This table covers 10 crystals of space group R32 that contain gold. For each crystal it gives density, lattice parameter a and formation energy. The values come from PET-OMat-S calculations run in UPET.

| crystal | density (g/cm³) | a (Å) | formation energy (eV/atom) |
|---|---|---|---|
| AlAu5 | 16.04 | 5.054 | -0.1556 |
| ZnAu5 | 16.59 | 5.059 | -0.0937 |
| GaAu5 | 16.40 | 5.105 | -0.0691 |
| Au5Sn | 16.16 | 5.196 | -0.0635 |
| Au5Sb | 15.98 | 5.243 | 0.0148 |
| Au5Bi | 16.61 | 5.335 | 0.0290 |
| Ag2Au3Bi | 14.10 | 5.347 | 0.0181 |
| Ag3Au2Bi | 12.84 | 5.355 | 0.0282 |
| In5Au6Bi | 11.38 | 7.649 | -0.2113 |
| InAu6Bi5 | 12.53 | 7.946 | -0.0739 |

The largest lattice parameter a in the table is that of InAu6Bi5, 7.946 Å. The smallest is that of AlAu5, 5.054 Å. Sorting by lattice parameter a gives a rough picture of the density. Crystals with a larger lattice parameter a mostly have a lower density. Au5Bi and AlAu5 are an example of an exception. Although the lattice parameter a of Au5Bi is larger, at 5.335 Å against 5.054 Å, its density is higher, at 16.61 g/cm³ against 16.04 g/cm³. Consider the 5 crystals that contain bismuth. Their lattice parameter a averages 6.326 Å. The remaining crystals average 5.131 Å.